With PET-OMat-S in UPET 0.3.1, we calculate the maximum zone-centre phonon frequency without LO shift, formation energy and elastic constant C44 of 13 crystals of three elements and list them below.

| crystal | max. phonon at Γ, no LO shift (cm⁻¹) | formation energy (eV/atom) | C44 (GPa) |
|---|---|---|---|
| In2Ag3Au3 (P-6m2) | 147.4 | -0.1151 | 25.4 |
| Mn3ZnTe4 (P-43m) | 185.7 | -0.1861 | 18.8 |
| Ni2RuGe (Heusler) | 196.8 | 0.0926 | 35.9 |
| ZrFe2Sn2 (I4/mmm) | 225.2 | 0.0704 | 39.2 |
| InFe2Co (P4/mmm) | 248.6 | 0.1672 | 77.3 |
| Ga5InAs6 (P3m1) | 258.0 | -0.3001 | 30.5 |
| HfTiGe (R3m) | 277.0 | -0.1437 | 73.1 |
| Ti5Al10Rh (P4mm) | 358.3 | -0.4717 | 85.5 |
| Al6CoRh (P-6m2) | 395.0 | -0.5159 | 46.9 |
| Be4CdSe5 (I-4m2) | 567.7 | -0.7248 | 44.7 |
| Mg3AsH3 (Pm-3m) | 627.0 | -0.0462 | 30.5 |
| ZrVN2 (P-6m2) | 665.1 | -1.2802 | 75.4 |
| TiTaN2 (P-6) | 685.6 | -1.3505 | 149.4 |

- Of all entries, InFe2Co shows the highest formation energy (0.1672 eV/atom), while TiTaN2 shows the lowest formation energy (-1.3505 eV/atom).
- On the whole, the crystals with the higher formation energy have the lower maximum zone-centre phonon frequency without LO shift.
- The tendency fails for InFe2Co against In2Ag3Au3: the formation energy of InFe2Co is higher (0.1672 eV/atom versus -0.1151 eV/atom), and still its maximum zone-centre phonon frequency without LO shift is higher (248.6 cm⁻¹ versus 147.4 cm⁻¹).